## Computed Drude plasma energy, elastic constant C44 and volume per atom across a set of crystals that contain nickel

The table below lists the Drude plasma energy, elastic constant C44 and volume per atom of 6 crystals that contain nickel, all calculated with PBEsol in VASP.

```
crystal            Drude plasma energy (eV)  C44 (GPa)  volume per atom (Å³)
NiRuGe (P4/nmm)                       3.421       36.7                 12.84
NbNi3 (I4/mmm)                        4.212      126.8                 11.90
Al3NiIrRu (P3m1)                      4.655       74.2                 12.80
MnNi2Sb (Heusler)                     5.300       83.4                 13.29
AlNiPt (I4mm)                         5.691      116.6                 12.80
NiSb (NiAs type)                      6.390       70.0                 16.84
```

Moving to entries with a larger volume per atom, one usually finds that the elastic constant C44 is lower. Compared with NiRuGe, MnNi2Sb has a larger volume per atom (13.29 Å³ vs. 12.84 Å³) and still a higher elastic constant C44 (83.4 GPa vs. 36.7 GPa), contrary to the trend. The smallest volume per atom is found for NbNi3 (11.90 Å³), the largest volume per atom for NiSb (16.84 Å³).